**Crystals of space group Cm that contain selenium: transverse speed of sound and longitudinal speed of sound**

For 15 crystals of space group Cm that contain selenium, the table gives the transverse speed of sound and longitudinal speed of sound as SevenNet-l3i5+D3(BJ) calculations in SevenNet 0.13.0 yield them. The mean atomic mass does not come from the calculations but follows directly from the formula.

| crystal | transverse speed of sound (km/s) | mean atomic mass (u) | longitudinal speed of sound (km/s) |
|---|---|---|---|
| Mg3Cd3Se2S4 | 2.67 | 58 | 5.0 |
| Mg8TeSeS6 | 2.49 | 37 | 5.4 |
| Mg7ZnTeSeS6 | 2.39 | 40 | 5.2 |
| Zn8TeSeS6 | 2.29 | 58 | 4.7 |
| Mg5Zn3TeSeS6 | 2.28 | 45 | 5.0 |
| Mg2Zn6TeSeS6 | 2.26 | 52 | 4.8 |
| KPH2SeO3 | 2.20 | 25 | 3.9 |
| Mg4TeSe3 | 2.13 | 58 | 4.3 |
| Sc2AlGaSe6 | 2.02 | 66 | 4.0 |
| AlInSe3 | 1.95 | 76 | 3.9 |
| MgZn3Se4 | 1.92 | 67 | 4.2 |
| Bi2Sb4Te8Se | 1.52 | 134 | 2.9 |
| MgCd2HgSe4 | 1.48 | 96 | 3.4 |
| Zn3CdHg2Se6 | 1.47 | 99 | 3.4 |
| InCdAgSe3 | 1.40 | 95 | 3.4 |

InCdAgSe3 has the lowest transverse speed of sound of the set and Mg3Cd3Se2S4 the highest, with 1.40 km/s and 2.67 km/s. As a rule, the crystals with the higher longitudinal speed of sound also show the higher transverse speed of sound.

One exception involves MgZn3Se4 and KPH2SeO3. Although MgZn3Se4 has the higher longitudinal speed of sound, with 4.2 km/s against 3.9 km/s, its transverse speed of sound of 1.92 km/s is lower than that of KPH2SeO3, 2.20 km/s. Of the crystals in the table, 6 contain sulfur. Their mean transverse speed of sound is 2.40 km/s, against 1.79 km/s for the remainder.